Films that contain antimony, calculated surface energy and band gap

The table below lists the surface energy and band gap of 12 films that contain antimony, calculated with PBEsol in GPAW.

```
crystal	crystal structure	film	surface energy (J/m²)	band gap (eV)
LiSbTe2(100)	P-42_1m	14.6 Å	0.21	0.501
K3SbS4(001)	I-43m	11.5 Å	0.25	2.145
InAuSb2(11-20)	P3m1	4.3 Å	0.40	0.000
AlGa2Sb3(100)	Imm2	4.3 Å	0.50	1.109
Al4GaSb5(100)	Imm2	4.4 Å	0.53	1.313
AlGa2SbAs2(11-20)	P3m1	8.2 Å	0.62	0.792
Al2GaSb3(010)	Imm2	6.5 Å	0.68	0.000
Al2SbAs(11-20)	R3m	6.3 Å	0.70	0.000
VSb2(101)	I4/mcm	4.2 Å	0.97	0.000
GaPd2Sb(100)	Pmn2_1	7.5 Å	1.15	0.000
OsSbSe(001)	P2_1/c	5.9 Å	1.20	0.000
CoSbS(100)	Pmn2_1	8.9 Å	1.31	0.000
```

In most cases, the crystals with the higher surface energy showed the smaller band gap. Al4GaSb5(100) and LiSbTe2(100) went against the tendency. The surface energy was higher for Al4GaSb5(100) (0.53 J/m²) than for LiSbTe2(100) (0.21 J/m²), while the band gap of Al4GaSb5(100) (1.313 eV) was larger than that of LiSbTe2(100) (0.501 eV). The highest surface energy in the table was found for CoSbS(100), at 1.31 J/m². The lowest surface energy was that of LiSbTe2(100), at 0.21 J/m².